## Minimum optical phonon frequency, mean nearest-neighbour distance, maximum zone-centre phonon frequency without LO shift and formation energy of crystals that contain yttrium

We run SevenNet-0 calculations in SevenNet 0.13.0 on 9 crystals that contain yttrium and collect their minimum optical phonon frequency, mean nearest-neighbour distance, maximum zone-centre phonon frequency without LO shift and formation energy in the table below.

```
crystal,structure,min. optical phonon at Γ (cm⁻¹),mean nearest-neighbour distance (Å),"max. phonon at Γ, no LO shift (cm⁻¹)",formation energy (eV/atom)
YPtBi,half-Heusler,102.2,2.923,133.99,-1.0386
Na2YS2F,Cmmm,62.8,2.498,374.48,-1.9663
NaYF4,R-3m,89.9,2.281,432.73,-3.6226
YScInN3,P3m1,101.5,2.327,516.81,-1.1164
Y2O3,R-3c,135.5,2.253,556.90,-3.5443
LaYGa2O6,P4/mmm,-165.6,2.095,714.77,-2.5598
La2YAl3O9,Cmmm,-102.8,2.037,760.18,-3.3007
LuYSc2O6,P4/mmm,-340.6,2.170,804.17,-3.0311
Y2ScAlO6,P-6m2,97.1,2.030,814.53,-3.4154
```

YPtBi has the largest mean nearest-neighbour distance in the table, 2.923 Å, and Y2ScAlO6 has the smallest, 2.030 Å. Maximum zone-centre phonon frequency without LO shift and mean nearest-neighbour distance tend to pull in opposite directions here: a higher maximum zone-centre phonon frequency without LO shift usually comes with a smaller mean nearest-neighbour distance. Compare YScInN3 with NaYF4. With 516.81 cm⁻¹ against 432.73 cm⁻¹, YScInN3 has the higher maximum zone-centre phonon frequency without LO shift, yet its mean nearest-neighbour distance of 2.327 Å comes out larger than the 2.281 Å we find for NaYF4. The table lists the phonon frequencies, and a minus sign marks an imaginary one. Any imaginary frequency tells us this form of the structure is unstable.